I ran vdW-DF-C09 calculations in SIESTA on 12 crystals that contain magnesium to get their formation energy and minimum optical phonon frequency. The table gives the results. I did not calculate the mean atomic mass. It comes from the chemical formula alone.

\begin{tabular}{lrrr}
\hline
crystal & mean atomic mass (u) & formation energy (eV/atom) & min. optical phonon at Γ (cm⁻¹) \\
\hline
Mg3Bi2 (P-3m1) & 98.17 & -0.2355 & 57.8 \\
MgHgO2 (R-3m) & 64.22 & -1.7506 & 121.4 \\
Mg3Sb2 (P-3m1) & 63.29 & -0.3838 & 78.6 \\
Mg3TeSe2 (I-4m2) & 59.74 & -1.1210 & 40.5 \\
MgZn2SeS2 (P3m1) & 49.69 & -0.9811 & 61.7 \\
Mg3As2 (P-3m1) & 44.55 & -0.6454 & 112.3 \\
MgGe2SnO7 (C2) & 36.39 & -1.9235 & -59.6 \\
MgSc3O (Pm-3m) & 35.03 & -1.3892 & 204.4 \\
MgGeN2 (P3m1) & 31.24 & -0.6420 & 150.1 \\
MgGeN2 (R-3m) & 31.24 & -0.7389 & 220.8 \\
Mg3P2 (P-3m1) & 26.97 & -0.6627 & 171.3 \\
MgSiN2 (P3m1) & 20.10 & -1.1300 & 202.1 \\
\hline
\end{tabular}

Crystals with a higher mean atomic mass mostly have a lower minimum optical phonon frequency, though not without exceptions. An exception I find is MgHgO2, whose mean atomic mass (64.22 u) is higher than that of MgGe2SnO7 (36.39 u) while its minimum optical phonon frequency (121.4 cm⁻¹) is higher than that of MgGe2SnO7 (−59.6 cm⁻¹). Averaged over the 3 crystals that contain nitrogen, the minimum optical phonon frequency is 191.0 cm⁻¹. For the rest it is 87.6 cm⁻¹.

A negative value in this table of phonon frequencies stands for an imaginary frequency. I take that to mean the structure is not stable in this form.